For 6 films with (100) faces that contain oxygen we tabulate the ionisation energy, electron affinity and band gap. These are computed results, obtained with rev-vdW-DF2 using VASP. Before these calculations, the structures were relaxed using PBE, which is not the method used for the values here.

```json
[
  {"crystal": "HfO2(100)", "crystal structure": "P4_2/nmc", "film": "10.8 Å", "ionisation energy (eV)": 6.05, "electron affinity (eV)": 2.421, "band gap (eV)": 3.63},
  {"crystal": "ZrHfO4(100)", "crystal structure": "Pmmn", "film": "7.2 Å", "ionisation energy (eV)": 6.22, "electron affinity (eV)": 2.677, "band gap (eV)": 3.54},
  {"crystal": "TiO2(100)", "crystal structure": "C2/m", "film": "17.6 Å", "ionisation energy (eV)": 7.69, "electron affinity (eV)": 5.011, "band gap (eV)": 2.68},
  {"crystal": "NbCuO3(100)", "crystal structure": "C2/m", "film": "10.2 Å", "ionisation energy (eV)": 5.77, "electron affinity (eV)": 4.386, "band gap (eV)": 1.39},
  {"crystal": "TiSnO4(100)", "crystal structure": "Cmmm", "film": "10.0 Å", "ionisation energy (eV)": 7.70, "electron affinity (eV)": 6.777, "band gap (eV)": 0.93},
  {"crystal": "SnSiO4(100)", "crystal structure": "Pmn2_1", "film": "9.0 Å", "ionisation energy (eV)": 6.58, "electron affinity (eV)": 6.303, "band gap (eV)": 0.28}
]
```

The ionisation energy ranges from 5.77 eV for NbCuO3(100) up to 7.70 eV for TiSnO4(100). The ionisation energy and the electron affinity tend to rise together: a higher ionisation energy mostly goes with a larger electron affinity. One case running against this is HfO2(100), whose ionisation energy (6.05 eV) exceeds that of NbCuO3(100) (5.77 eV) while its electron affinity (2.421 eV) is smaller than that of NbCuO3(100) (4.386 eV). Compare TiO2(100) and TiSnO4(100): their ionisation energies are almost equal, at 7.69 eV and 7.70 eV, whereas their electron affinities differ markedly, at 5.011 eV and 6.777 eV.